Degree of spin polarisation near the Fermi level, density of states near the Fermi level and maximum atomic spin moment of crystals that contain boron

The table below lists the degree of spin polarisation near the Fermi level, density of states near the Fermi level and maximum atomic spin moment of 7 crystals that contain boron, all calculated with r2SCAN in VASP. The crystal structures had been relaxed beforehand with LDA.

```
crystal    structure  degree of spin polarisation (%)  DOS within 0.2 eV of the Fermi level (states/eV per atom)  max. spin moment of an atom (μB)
Fe2CoNiB4         Pm                               40                                                      0.380                               1.2
Fe3NiB2         Fmm2                               32                                                      0.416                               2.4
LaCo3B         Pm-3m                               75                                                      0.484                               0.4
Fe2CoPtB2       Fmm2                               52                                                      0.478                               2.5
Fe2CoNiB2       Fmm2                               48                                                      0.584                               2.2
MnFe2NiB4         Pm                               20                                                      0.298                               2.0
FeNiB2          Amm2                               22                                                      0.268                               1.4
```

There is a general tendency in the table for a higher density of states near the Fermi level to go with a higher degree of spin polarisation near the Fermi level, although it does not hold for every pair. It does not hold for Fe3NiB2 against Fe2CoNiB4: density of states near the Fermi level 0.416 states/eV per atom against 0.380 states/eV per atom, but degree of spin polarisation near the Fermi level 32 % against 40 %, so the degree of spin polarisation near the Fermi level of Fe3NiB2 is lower.